## Results for sheets that contain tellurium: band gap, in-plane Young's modulus and mean nearest-neighbour distance

Using the unnamed code with PBEsol, I obtained the band gap, in-plane Young's modulus and mean nearest-neighbour distance of 12 sheets that contain tellurium, listed in the table below.

```
crystal        band gap (eV)  in-plane Young's modulus (N/m)  mean nearest-neighbour distance (Å)
Ga4In2Te2Se3S           1.79                              60                                2.473
Ga3In3TeSe2S3           1.94                              62                                2.507
PtSnTeSe2S              0.92                              63                                2.510
W3TeSe5                 1.49                             119                                2.543
W3Te2Se4                1.43                             113                                2.565
Ga3In3Te3Se2S           0.28                              51                                2.578
ZrSnTeSe2S              0.00                              45                                2.648
Ga2In2Te3Se             1.58                              52                                2.650
HfTiTe4                 0.00                              44                                2.782
Bi2Sb2Te3Se3            0.83                              56                                2.897
ScSbTe3                 1.02                              58                                2.910
InSbTe3                 0.25                              49                                2.938
```

The band gap and the in-plane Young's modulus mostly rise together in this table: a larger band gap usually goes with a higher in-plane Young's modulus. For Ga2In2Te3Se and PtSnTeSe2S, the trend is reversed: Ga2In2Te3Se has the larger band gap of the two (1.58 eV and 0.92 eV), but the in-plane Young's modulus of Ga2In2Te3Se (52 N/m) is lower than that of PtSnTeSe2S (63 N/m). Of the crystals in the table, W3TeSe5 has the highest in-plane Young's modulus (119 N/m) and HfTiTe4 the lowest (44 N/m).